Films with (101) faces: ionisation energy, minimum direct gap and surface energy

This table covers 13 films with (101) faces. For each crystal it gives ionisation energy, minimum direct gap and surface energy. The values come from HSE06 calculations run in the unnamed code.

| crystal | crystal structure | film | ionisation energy (eV) | minimum direct gap (eV) | surface energy (J/m²) |
|---|---|---|---|---|---|
| BiVO4(101) | I4_1/a | 4.7 Å | 7.57 | 4.604 | 0.118 |
| GeO2(101) | P4_12_12 | 4.1 Å | 9.55 | 5.558 | 0.373 |
| TiO2(101) | I4_1/amd | 3.5 Å | 8.89 | 5.127 | 0.453 |
| CaMoO4(101) | I4_1/a | 9.5 Å | 7.24 | 5.389 | 0.536 |
| CaWO4(101) | I4_1/a | 9.5 Å | 7.22 | 6.050 | 0.564 |
| YVO4(101) | I4_1/a | 4.6 Å | 7.91 | 5.302 | 0.608 |
| Ba3Lu2O6(101) | I4/mmm | 8.4 Å | 4.97 | 3.901 | 0.661 |
| LaZnPO(101) | P4/nmm | 3.6 Å | 4.30 | 2.635 | 0.672 |
| HfO2(101) | P4_2/nmc | 8.8 Å | 7.74 | 6.115 | 1.197 |
| SrB2C2(101) | I4/mcm | 8.9 Å | 3.96 | 1.091 | 1.266 |
| BeO(101) | P4_2/mnm | 4.6 Å | 8.32 | 6.923 | 1.619 |
| HfGeO4(101) | I4_1/a | 8.8 Å | 7.22 | 5.089 | 1.648 |
| SiO2(101) | rutile | 9.0 Å | 8.14 | 6.097 | 2.027 |

In this table, a larger minimum direct gap tends to go with a higher ionisation energy. The tendency has exceptions. The tendency does not hold for every pair. For CaWO4(101), the minimum direct gap is larger than for TiO2(101) (6.050 eV and 5.127 eV), but the ionisation energy is lower (7.22 eV and 8.89 eV). The ionisation energy ranges from 3.96 eV for SrB2C2(101) to 9.55 eV for GeO2(101).